I ran PBE calculations in FLEUR MaX-R8.1 for 17 crystals that contain boron, and the table below gives the maximum atomic spin moments that came out of them. For the structures, I took the ones previously relaxed with PBEsol. I included the mean atomic mass, though it comes from the formula alone and not from the calculations.

| crystal | mean atomic mass (u) | max. spin moment of an atom (μB) |
|---|---|---|
| ErCoAuB2 (I-4m2) | 88.96 | 2.579 |
| Ti5NiPb2B (Amm2) | 80.36 | 0.275 |
| FeWMoB2 (Cmmm) | 71.45 | 1.583 |
| Fe3PtB2 (Fmm2) | 64.04 | 2.150 |
| Co2PdB (Pnma) | 58.77 | 1.253 |
| TaMnB4 (R3m) | 46.52 | 1.398 |
| Co2B (I4/mcm) | 42.89 | 0.980 |
| FeCoNi2B2 (Fmm2) | 42.30 | 1.839 |
| MnCo2NiB2 (Cm) | 42.19 | 1.883 |
| FeCoB (Ima2) | 41.86 | 1.982 |
| FeCoB (Cm) | 41.86 | 1.996 |
| Fe3NiB2 (Fmm2) | 41.31 | 2.030 |
| MnFe2CoB2 (Cmm2) | 41.20 | 1.502 |
| Fe7NiB4 (Cmm2) | 41.07 | 1.925 |
| CrFe4SiB2 (I4/mcm) | 40.64 | 1.406 |
| Mn2AlB2 (Cmmm) | 31.70 | 0.298 |
| VFeB8 (P2/m) | 19.33 | 0.266 |

ErCoAuB2 comes out with the largest maximum atomic spin moment in the table (2.579 μB), and VFeB8 with the smallest maximum atomic spin moment (0.266 μB). As far as this table goes, the mean atomic mass shows no clear dependence on the maximum atomic spin moment.

Calculations of this kind don't show whether all of these crystals can actually be made, and some of them exist only on paper.